This table holds calculated density of states near the Fermi level and Fermi velocity for 12 crystals that contain palladium. The calculations used AM05 as implemented in SIESTA. The crystal structures were relaxed beforehand with r2SCAN. Mean atomic mass: from the formula, not computed.

| crystal | mean atomic mass (u) | DOS within 0.2 eV of the Fermi level (states/eV per atom) | mean Fermi velocity (×10⁵ m/s) |
|---|---|---|---|
| FePdO2 (R-3m) | 48.6 | 1.1 | 1.5 |
| TiPd (P4/nmm) | 77.1 | 1.0 | 2.6 |
| CuPdO2 (R-3m) | 50.5 | 0.8 | 3.1 |
| ZnPdO2 (R-3m) | 50.9 | 0.7 | 3.8 |
| Ti2Pd (I4/mmm) | 67.4 | 0.6 | 4.1 |
| NiPd2Sn (Heusler) | 97.6 | 0.6 | 5.7 |
| MnPdO2 (R-3m) | 48.3 | 0.5 | 2.5 |
| MnPd2Sn (Heusler) | 96.6 | 0.5 | 6.7 |
| AuPd2Sn (Heusler) | 132.1 | 0.4 | 9.1 |
| LiPd2Sn (Heusler) | 84.6 | 0.4 | 8.7 |
| AgPd2Sn (Heusler) | 109.9 | 0.4 | 9.3 |
| CoPdO2 (R-3m) | 49.3 | 0.3 | 3.5 |

In most cases, the Fermi velocity is higher where the mean atomic mass is higher. Compare TiPd and ZnPdO2: mean atomic mass 77.1 u against 50.9 u, Fermi velocity 2.6 ×10⁵ m/s against 3.8 ×10⁵ m/s. Despite the higher mean atomic mass, TiPd has the lower Fermi velocity. NiPd2Sn compared with LiPd2Sn is an exception too. Although the mean atomic mass of NiPd2Sn is higher (97.6 u against 84.6 u), its Fermi velocity is lower: 5.7 ×10⁵ m/s against 8.7 ×10⁵ m/s. Mean Fermi velocity: 7.9 ×10⁵ m/s for the 5 crystals that contain tin, 3.0 ×10⁵ m/s for the rest. FePdO2 sits at the bottom in Fermi velocity with 1.5 ×10⁵ m/s. AgPd2Sn sits at the top with 9.3 ×10⁵ m/s.